**Exercise: change in volume per atom and substitution energy for molybdenum-doped crystals**

We look at 11 molybdenum-doped crystals. The table gives their change in volume per atom and substitution energy. The values were calculated in UPET with PET-MAD-S 1.6.

```
crystal	crystal structure	defect	change in volume (%)	substitution energy (eV)
WO3	Im-3	Mo-doped, cell of 32 atoms	3.013	1.413
Hf2Ta2CN3	P-6m2	Mo-doped, cell of 32 atoms	-0.821	2.416
TiTaSi4	Amm2	Mo-doped, cell of 30 atoms	-0.106	1.230
Li2NbBiO6	R3	Mo-doped, cell of 40 atoms	-1.067	-5.728
HfTiCN	R3m	Mo-doped, cell of 28 atoms	-1.364	2.445
W2Si3Ge	Cmmm	Mo-doped, cell of 24 atoms	-0.070	-0.468
ZrHfCN	R3m	Mo-doped, cell of 28 atoms	-1.086	2.636
ZrB2	P6/mmm	Mo-doped, cell of 54 atoms	-0.840	2.212
TaNb2CN2	P3m1	Mo-doped, cell of 24 atoms	-0.677	1.556
HfTi2N3	I4/mmm	Mo-doped, cell of 30 atoms	-1.421	2.990
TaAu3Te2S2	Cmm2	Mo-doped, −0.8% biaxial strain in the (010) plane, cell of 32 atoms	-0.331	1.971
```

Mo-doped WO3 has the largest change in volume per atom in the table, 3.013 %. The smallest change in volume per atom belongs to Mo-doped HfTi2N3, with -1.421 %. As a rule, the substitution energy is lower in the crystals whose change in volume per atom is larger. The rule is not strict. Compare Mo-doped TaAu3Te2S2 and Mo-doped Li2NbBiO6. The change in volume per atom is larger for Mo-doped TaAu3Te2S2, -0.331 % against -1.067 %. Still, the substitution energy of Mo-doped TaAu3Te2S2 is higher, 1.971 eV against -5.728 eV. Mo-doped Li2NbBiO6 and Mo-doped ZrHfCN have nearly the same change in volume per atom, -1.067 % and -1.086 %. Their substitution energy differs clearly: -5.728 eV against 2.636 eV.

The energies below are for neutral defects, with atoms exchanged with the pure elements.